**Formation energy and elastic constant C33 of crystals that contain copper**

Using MACE-MPA-0 in MACE 0.3.16, we calculated the formation energy and elastic constant C33 of 12 crystals that contain copper, and the results are listed below.

\begin{tabular}{lrr}
\hline
crystal & formation energy (eV/atom) & C33 (GPa) \\
\hline
Hf2ZnCuO6 (R3) & -2.5290 & 209 \\
Al2CuAgO4 (P-6m2) & -2.1496 & 463 \\
In2CuGeO6 (P-6m2) & -1.3929 & 167 \\
MgCu3O4 (P3m1) & -1.0993 & 154 \\
Al4CuIr (I422) & -0.4678 & 253 \\
In2CuAsSe2 (I-4m2) & -0.3797 & 68 \\
AlCuAg (I4mm) & -0.1037 & 129 \\
Cu2PtRh (P3m1) & 0.0065 & 274 \\
AlCu2Ru (P4/mmm) & 0.0276 & 255 \\
Co3Cu2Pd (P3m1) & 0.1110 & 305 \\
CuAg (R-3m) & 0.1289 & 167 \\
NiCu2Ru (R3m) & 0.1341 & 298 \\
\hline
\end{tabular}

There is no obvious link between formation energy and elastic constant C33 among these crystals. Of all entries, Al2CuAgO4 has the highest elastic constant C33 at 463 GPa, and In2CuAsSe2 has the lowest elastic constant C33 at 68 GPa.